The table below lists the band gaps of 8 crystals of space group I-42m that contain oxygen, calculated with PBE in ABINIT 10.8.3. Structural relaxation was done beforehand, with PBEsol. No calculation was needed for the mean atomic mass, which is obtained from the formula.

| crystal | band gap (eV) | mean atomic mass (u) |
|---|---|---|
| CaLi2SiO4 | 5.499 | 18.3 |
| BaHfAl2O6 | 3.466 | 46.6 |
| Cs3TaO8 | 3.307 | 59.0 |
| K3TaO8 | 3.247 | 35.5 |
| SrCaTi2O6 | 2.300 | 31.9 |
| BaTiAl2O6 | 1.494 | 33.5 |
| BaAl2SnO6 | 0.910 | 40.6 |
| BaAl2PbO6 | 0.000 | 49.4 |

In this table there is no clear relation between the band gap and the mean atomic mass. At the top of the range for band gap is CaLi2SiO4, with 5.499 eV. At the bottom is BaAl2PbO6, with 0.000 eV.